# Computed band gap and formation energy of crystals that contain oxygen

The band gap and formation energy of 9 crystals that contain oxygen were determined by LDA calculations in VASP 6.6.1 and are presented below.

| crystal | band gap (eV) | formation energy (eV/atom) |
|---|---|---|
| HfO2 (Pca2_1) | 4.309 | -4.00 |
| LaScO3 (R-3c) | 3.975 | -3.92 |
| La2O3 (R-3c) | 3.641 | -3.73 |
| TiSiO4 (P-6m2) | 3.976 | -3.19 |
| KHf2BiO6 (Fm-3m) | 0.978 | -2.93 |
| ScInO3 (P6_3/mmc) | 2.462 | -2.87 |
| ZrGeO4 (Cmmm) | 1.379 | -2.86 |
| YNiO3 (P6_3/mmc) | 0.000 | -2.47 |
| SnSiO4 (I-4m2) | 2.125 | -2.40 |

The formation energy ranges from -4.00 eV/atom for HfO2 to -2.40 eV/atom for SnSiO4. In general, the formation energy is lower where the band gap is larger, although the relation is not strict. One departure from the trend concerns SnSiO4 and KHf2BiO6: the band gap of SnSiO4 is larger (2.125 eV versus 0.978 eV), yet its formation energy (-2.40 eV/atom) is higher than that of KHf2BiO6 (-2.93 eV/atom).

Band gaps calculated with LDA are usually smaller than the measured values.